## Elastic constant C11, net spin moment per atom, shear modulus and mean nearest-neighbour distance of crystals that contain platinum

Here we look at 10 crystals that contain platinum. Their elastic constant C11, net spin moment per atom, shear modulus and mean nearest-neighbour distance, given in the table, come from calculations with PBE carried out in the unnamed code.

```
crystal             C11 (GPa)  net moment per atom (μB)  shear modulus (GPa)  mean nearest-neighbour distance (Å)
NiPtF6 (R-3)             68.5                      0.25                   29                               1.9793
Fe2Ni9Pt (P-3m1)        349.1                      0.98                   93                               2.4952
Al2CoPt (P4/mmm)        213.6                      0.19                   66                               2.5465
Al2CoPt (Heusler)       241.5                      0.27                   77                               2.5872
Cs4PtIrF12 (P-3m1)       33.4                      0.06                    6                               2.2456
MnPtF6 (R-3)             46.2                      0.62                   21                               1.9992
TiAl2Pt (Heusler)       183.4                      0.53                   54                               2.7032
FeHgPt2 (P4/mmm)        245.7                      0.91                   42                               2.7066
NiCu3Pt2 (P-3m1)        332.5                      0.04                   74                               2.5955
GdCdHgPt (F-43m)         98.0                      1.79                   16                               3.0491
```

If we order the crystals by shear modulus, the elastic constant C11 mostly increases along the list, so a higher shear modulus tends to come with a higher elastic constant C11. A case that runs against it is Al2CoPt (P4/mmm), whose shear modulus of 66 GPa exceeds the 42 GPa of FeHgPt2, while its elastic constant C11 of 213.6 GPa is lower than the value for FeHgPt2, 245.7 GPa.